Below are the ionisation energy and band gap for 9 films with (11-20) faces, calculated with rev-vdW-DF2 as implemented in CP2K 2026.2. Before these calculations, all structures had been relaxed with PBE.

```
crystal            crystal structure             film  ionisation energy (eV)  band gap (eV)
AlInAsP(11-20)                  P3m1            4.1 Å                   5.697            1.9
Zn3Cd2S5(11-20)                  R3m            7.9 Å                   6.283            2.0
In5As3P2(11-20)                  R3m            4.3 Å                   5.373            1.6
SiGe(11-20)                 wurtzite  3.9 Å, H-capped                   5.673            3.1
Ga4InAs2P3(11-20)                R3m            4.0 Å                   5.446            1.7
AlBPN(11-20)                    P3m1            7.9 Å                   5.484            1.8
Al2GaSbAs2(11-20)               P3m1            6.3 Å                   5.238            0.3
SiGe2Sn(11-20)                  P3m1  8.3 Å, H-capped                   4.846            1.2
Zn4CdSe5(11-20)                  R3m            4.1 Å                   5.967            2.2
```

As a rough rule in this table, the band gap is larger for crystals whose ionisation energy is higher, although not every pair follows it. The trend breaks for Zn3Cd2S5(11-20) relative to SiGe(11-20), where a higher ionisation energy (6.283 eV rather than 5.673 eV) comes with a band gap that is smaller, namely 2.0 eV rather than 3.1 eV. AlInAsP(11-20) and SiGe(11-20) are close in ionisation energy (5.697 eV compared with 5.673 eV) while their band gap values, 1.9 eV and 3.1 eV, are well apart. Zn3Cd2S5(11-20) has the highest ionisation energy in the table at 6.283 eV, while SiGe2Sn(11-20) has the lowest at 4.846 eV.